Calculations with optB88-vdW, performed in CP2K, provide the effective hole mass, band gap and volume per atom of the 15 crystals that contain iodine gathered in the following table.

| crystal | hole mass (mₑ) | band gap (eV) | volume per atom (Å³) |
|---|---|---|---|
| CsSnICl2 (P4/mmm) | 0.092 | 0.65 | 40.16 |
| Tl2SnPbI6 (P4/m) | 0.207 | 1.19 | 46.65 |
| Rb4IBr3 (Pm-3m) | 1.230 | 3.98 | 43.27 |
| CsSnI2Cl (P4/mmm) | 0.074 | 0.60 | 44.73 |
| LiYI2F2 (R3m) | 0.778 | 1.10 | 25.94 |
| LuPbAsI2 (P-6m2) | 0.913 | 0.82 | 44.81 |
| Na2SnPbI6 (P4/m) | 0.205 | 1.24 | 46.30 |
| SrPbAsI (R3m) | 0.653 | 1.39 | 35.89 |
| SrPbPI (R3m) | 0.817 | 1.56 | 34.29 |
| Rb4I3Br (Pm-3m) | 1.123 | 3.84 | 47.54 |
| SnPbI4 (R-3m) | 0.851 | 2.03 | 43.78 |
| YAgI2F2 (R3m) | 0.725 | 0.64 | 27.28 |
| CsI (CsCl type) | 0.838 | 3.70 | 48.25 |
| KLiSn4I10 (I422) | 1.056 | 1.50 | 38.81 |
| Pb3I5Br (P3m1) | 1.496 | 2.13 | 43.49 |

Crystals with a larger band gap tend to have a larger effective hole mass as well. Among the departures from this tendency is SrPbAsI. Its band gap of 1.39 eV exceeds the 0.82 eV of LuPbAsI2, whereas its effective hole mass (0.653 mₑ) is smaller than the 0.913 mₑ found for LuPbAsI2.